## Computed minimum direct gap and formation energy for crystals that contain yttrium

In this section I turn to 14 crystals that contain yttrium. Their minimum direct gap and formation energy, as listed below, come from calculations with r2SCAN that I carried out in GPAW 26.7.0. The mean atomic mass is derived from the formula of each crystal and not from the calculations.

```
crystal    structure  minimum direct gap (eV)  formation energy (eV/atom)  mean atomic mass (u)
YGe3H3O6         R3m                      2.5                     -1.4687                    31
YScAlN3         Amm2                      0.8                     -1.5664                    34
Y3ScAl2N6       Pmmm                      0.9                     -1.4662                    37
LaYAl2O6      P2_1/c                      4.0                     -3.3494                    38
Y3Sc2AlN6         Cm                      1.0                     -1.8093                    39
Y3ScO6           R-3                      5.2                     -3.8973                    41
YNbO4           Cmmm                      2.9                     -3.3146                    41
LuYAl2O6       Fm-3m                      3.5                     -3.4328                    41
Y2O3            Ia-3                      4.7                     -3.9004                    45
YTi2AuO6      Pmn2_1                      1.6                     -2.8085                    48
Y2TaNbO8        Immm                      2.9                     -3.3658                    48
YGaP2           P3m1                      1.4                     -0.7443                    55
LaLuY2O6          Pm                      4.5                     -3.7628                    59
LaYTa2O8          C2                      4.7                     -3.5230                    60
```

A higher formation energy goes, in most cases, with a smaller minimum direct gap. A counterexample: YGaP2 (formation energy -0.7443 eV/atom, minimum direct gap 1.4 eV) and YScAlN3 (formation energy -1.5664 eV/atom, minimum direct gap 0.8 eV). The formation energy of YGaP2 is higher, yet its minimum direct gap is larger. The minimum direct gap ranges from 0.8 eV for YScAlN3 to 5.2 eV for Y3ScO6.